Table of mean nearest-neighbour distance, band gap, effective hole mass and effective electron mass for crystals that contain cadmium

This table lists the mean nearest-neighbour distance, band gap, effective hole mass and effective electron mass of 13 crystals that contain cadmium, which I calculated with PBE+D3(BJ) in GPAW.

| crystal | structure | mean nearest-neighbour distance (Å) | band gap (eV) | hole mass (mₑ) | electron mass (mₑ) |
|---|---|---|---|---|---|
| K2CdH2Br2 | P4/mmm | 2.58 | 0.40 | 0.483 | 0.45 |
| CdSnS2 | R3m | 2.54 | 0.59 | 0.428 | 0.58 |
| CdPbTe2 | R3m | 2.88 | 0.69 | 0.387 | 0.35 |
| Zn2CdTe3 | P6_3mc | 2.66 | 0.92 | 0.227 | 0.08 |
| Na2Cd3Se4 | P-43m | 2.71 | 1.02 | 0.325 | 0.12 |
| Na2Cd3Te4 | P-43m | 2.89 | 1.03 | 0.271 | 0.11 |
| Ga2CdSe4 | I-4 | 2.47 | 1.40 | 0.283 | 0.14 |
| MgCdTe2 | P3m1 | 2.79 | 1.42 | 0.316 | 0.12 |
| CdPbI4 | P3m1 | 3.12 | 1.91 | 1.011 | 0.51 |
| CdI2 | P6_3mc | 3.00 | 2.18 | 0.720 | 0.44 |
| CdCl2 | Ibam | 2.52 | 3.10 | 1.171 | 0.43 |
| MgCdBr2Cl2 | Cm | 2.60 | 3.36 | 1.134 | 0.38 |
| MgCdCl4 | C2/m | 2.54 | 3.92 | 1.459 | 0.45 |

In this table CdSnS2 reaches the largest effective electron mass, 0.58 mₑ, while Zn2CdTe3 has the smallest effective electron mass, 0.08 mₑ. As a rule, the effective hole mass is larger where the effective electron mass is larger, though not in every case. This does not hold for CdSnS2 and CdCl2: CdSnS2 has the larger effective electron mass of the two, 0.58 mₑ against 0.43 mₑ, and still the smaller effective hole mass, 0.428 mₑ against 1.171 mₑ. I split the table into the 4 crystals that contain tellurium and the others. The mean effective electron mass is 0.16 mₑ for the first group and 0.39 mₑ for the second.